Table of volume per atom, elastic constant C33 and Debye temperature for crystals of three elements

For 13 crystals of three elements we calculated the volume per atom, elastic constant C33 and Debye temperature with PET-OMat-S in UPET, and the results are gathered in the table below.

| crystal | structure | volume per atom (Å³) | C33 (GPa) | elastic Debye temperature (K) |
|---|---|---|---|---|
| MgGeO3 | R-3 | 10.10 | 267 | 667.68 |
| Fe5GeB2 | I4/mcm | 10.12 | 208 | 537.49 |
| ScReC2 | P6_3/mmc | 10.85 | 482 | 618.32 |
| FeCo3Ni | R3m | 11.00 | 347 | 442.03 |
| ZrTaC2 | P-3m1 | 12.08 | 467 | 602.93 |
| TaVC | P3m1 | 12.49 | 397 | 422.01 |
| Ti3Co4Pt | R-3m | 12.93 | 283 | 351.36 |
| CaAg3Pt2 | P6/mmm | 19.93 | 202 | 243.24 |
| MnCoTe2 | P-3m1 | 19.95 | 79 | 239.30 |
| NiRhPb4 | I422 | 22.59 | 106 | 156.01 |
| Zn3TeS2 | I-4m2 | 23.13 | 78 | 279.45 |
| ThAsTe | P4/nmm | 27.59 | 112 | 226.12 |
| NaHgBr2 | R-3m | 30.04 | 30 | 126.74 |

The highest Debye temperature in the table belongs to MgGeO3 (667.68 K), and the lowest to NaHgBr2 (126.74 K). On the whole, the volume per atom runs against the Debye temperature: where the Debye temperature is higher, the volume per atom tends to be smaller. One exception to this is Zn3TeS2, which has a higher Debye temperature than MnCoTe2 (279.45 K against 239.30 K), yet its volume per atom of 23.13 Å³ is larger than the 19.95 Å³ of MnCoTe2. For the 3 crystals that contain carbon, the Debye temperature averages 547.75 K, whereas the other crystals come to 326.94 K on average.